## Crystals that contain scandium: volume per atom, Young's modulus and density

This table covers 11 crystals that contain scandium. It shows volume per atom, Young's modulus and density. These were computed with PBEsol, using VASP 6.6.1.

```
crystal             volume per atom (Å³)  Young's modulus (GPa)  density (g/cm³)
ScAl3N4 (Pm-3m)                     9.18                    461            4.114
Sc4AlN5 (Immm)                     10.67                    389            4.306
Sc4GaN5 (C2/m)                     10.88                    346            4.877
YScAl2N4 (P2/m)                    10.54                    322            4.802
Y2ScAlN4 (P2/m)                    12.08                    292            5.253
YScIn2N4 (P4mm)                    12.72                    273            6.846
ScAl2InO6 (P-3m1)                  10.64                    251            4.836
La2LuScO6 (P-6m2)                  15.31                    160            6.440
YSc3Pt4Sb4 (P-43m)                 21.53                    150            9.583
ScAlIn2 (P4/mmm)                   20.25                     99            6.183
LaScBr4Cl2 (Pm)                    28.94                     22            4.120
```

Crystals with a larger volume per atom mostly have a lower Young's modulus. Sc4AlN5 and YScAl2N4 are one exception. The volume per atom of Sc4AlN5 is larger (10.67 Å³ against 10.54 Å³). But its Young's modulus is higher (389 GPa against 322 GPa). The Young's modulus ranges from 22 GPa for LaScBr4Cl2 to 461 GPa for ScAl3N4. For the 6 crystals that contain nitrogen, the mean Young's modulus comes to 347 GPa. For all other crystals, it comes to 136 GPa.